The table lists the mean nearest-neighbour distance and formation energy of 10 crystals that contain selenium, calculated with optB88-vdW in SIESTA. The listed mean atomic mass derives from composition alone, not from the calculations.

```
crystal      structure  mean atomic mass (u)  mean nearest-neighbour distance (Å)  formation energy (eV/atom)
Ga4Se3S           P3m1                    68                               2.4750                       -0.66
In4Se3S          P-6m2                    91                               2.6746                       -0.58
Ga2Ge2Se5        P-3m1                    76                               2.6946                       -0.40
Pt2Te2SeS         P3m1                   126                               2.6151                       -0.35
Pd4Bi4TeSe3         R3                   136                               2.7454                       -0.31
GeSeS             P2/m                    61                               2.5345                       -0.29
Pd4Bi4Te3Se         R3                   144                               2.7904                       -0.28
Sn3Te2Se4         P3m1                   103                               2.8612                       -0.26
Sb4Te5Se          R-3m                   120                               3.0768                       -0.17
Se2C          P4_2/mnm                    57                               1.7328                        0.74
```

Across the table, a larger mean nearest-neighbour distance and a higher mean atomic mass generally occur together. The trend does not hold for Ga2Ge2Se5 and Pt2Te2SeS, among others: Ga2Ge2Se5 has the larger mean nearest-neighbour distance of the two (2.6946 Å against 2.6151 Å) but a lower mean atomic mass (76 u against 126 u). Sn3Te2Se4 and Pd4Bi4TeSe3 likewise deviate from the trend. With 2.8612 Å, the mean nearest-neighbour distance of Sn3Te2Se4 is larger than the 2.7454 Å of Pd4Bi4TeSe3, but the mean atomic mass of Sn3Te2Se4 is lower: 103 u against 136 u. For Ga2Ge2Se5 and Pd4Bi4TeSe3, the mean nearest-neighbour distance is almost the same, 2.6946 Å and 2.7454 Å, whereas the mean atomic mass is clearly different, 76 u and 136 u. Values of mean nearest-neighbour distance range from 1.7328 Å for Se2C to 3.0768 Å for Sb4Te5Se.